For each of 6 crystals of two elements, the density of states near the Fermi level, shear modulus and elastic constant C12 were calculated with PBEsol using Quantum ESPRESSO and are given in the table below.

| crystal | structure | DOS within 0.2 eV of the Fermi level (states/eV per atom) | shear modulus (GPa) | C12 (GPa) |
|---|---|---|---|---|
| Li3Pb | Fm-3m | 0.317 | 18 | 22.72 |
| Sc2Fe | I4/mcm | 1.055 | 22 | 78.90 |
| NaAu2 | P6/mmm | 0.246 | 24 | 78.35 |
| ScNi2 | cubic Laves | 0.722 | 71 | 125.19 |
| ReW | CsCl type | 0.861 | 146 | 284.30 |
| AlIr7 | Fm-3m | 0.765 | 207 | 250.01 |

The extremes of shear modulus are 207 GPa for AlIr7 and 18 GPa for Li3Pb. Crystals with a higher elastic constant C12 mostly have a higher shear modulus as well. The tendency does not hold for Sc2Fe and NaAu2. Although Sc2Fe has the higher elastic constant C12, 78.90 GPa against 78.35 GPa, its shear modulus of 22 GPa is lower than the 24 GPa of NaAu2.